### Calculated minimum direct gap, ionisation energy and electron affinity for single layers

So what's in the table: 9 single layers, with minimum direct gap, ionisation energy and electron affinity for each, worked out using revPBE+D3(BJ) in CP2K. All structures had already been relaxed with PBE+D3(BJ) before these calculations.

\begin{tabular}{lrrr}
\hline
crystal & minimum direct gap (eV) & ionisation energy (eV) & electron affinity (eV) \\
\hline
GeSnSe4 & 0.44 & 5.8 & 5.51 \\
HgSO4 & 2.34 & 7.2 & 4.96 \\
Sb2S3 & 1.35 & 6.2 & 4.88 \\
BiSbSe3 & 1.13 & 5.6 & 4.69 \\
BiSb3Te6 & 1.07 & 5.0 & 4.15 \\
GaSe & 2.18 & 5.8 & 3.68 \\
GeAsSe & 1.96 & 5.6 & 3.62 \\
BaSnF4 & 4.61 & 5.5 & 1.18 \\
SrH4O3 & 5.05 & 5.6 & 0.53 \\
\hline
\end{tabular}

SrH4O3 has the largest minimum direct gap here, 5.05 eV. At the other end is GeSnSe4, with 0.44 eV. Electron affinity and minimum direct gap mostly pull in opposite directions in this table. It doesn't hold for HgSO4 compared with BiSb3Te6. Its electron affinity is larger (4.96 eV against 4.15 eV), yet its minimum direct gap, at 2.34 eV, is larger than that of BiSb3Te6, at 1.07 eV.